Listed below are 10 crystals of space group Immm, each with its minimum optical phonon frequency, formation energy, maximum zone-centre phonon frequency without LO shift and mean nearest-neighbour distance as calculated with PET-OMat-S in UPET.

```
crystal   min. optical phonon at Γ (cm⁻¹)  formation energy (eV/atom)  max. phonon at Γ, no LO shift (cm⁻¹)  mean nearest-neighbour distance (Å)
Ti3Mo2N5                              -82                       -1.15                                647.51                               2.1041
Ta3Nb2C5                               86                       -0.59                                608.31                               2.2368
Sc3In2N5                              107                       -1.04                                582.22                               2.2654
Zr2TiN3                               152                       -1.76                                542.99                               2.2188
Al6Co2Pt                               87                       -0.50                                333.26                               2.4619
ZnPb2S3                              -126                       -0.47                                231.86                               2.6999
NiAg2                                 119                        0.21                                185.37                               2.7222
Au3BrCl2                             -178                        0.04                                155.94                               2.6484
HgPb2Se3                              -37                       -0.37                                132.47                               2.9704
AgAu2                                  62                       -0.06                                128.85                               2.9215
```

At the top of the range in formation energy stands NiAg2 with 0.21 eV/atom, while Zr2TiN3, with -1.76 eV/atom, sits at the bottom. A larger mean nearest-neighbour distance is, for the most part, accompanied by a higher formation energy. One exception is HgPb2Se3: its mean nearest-neighbour distance is larger than that of NiAg2 (2.9704 Å against 2.7222 Å), yet its formation energy, -0.37 eV/atom, is lower than that of NiAg2, 0.21 eV/atom. By convention, an imaginary phonon frequency is reported here as a negative number. Any such entry in the table means that the structure, as given, is not stable.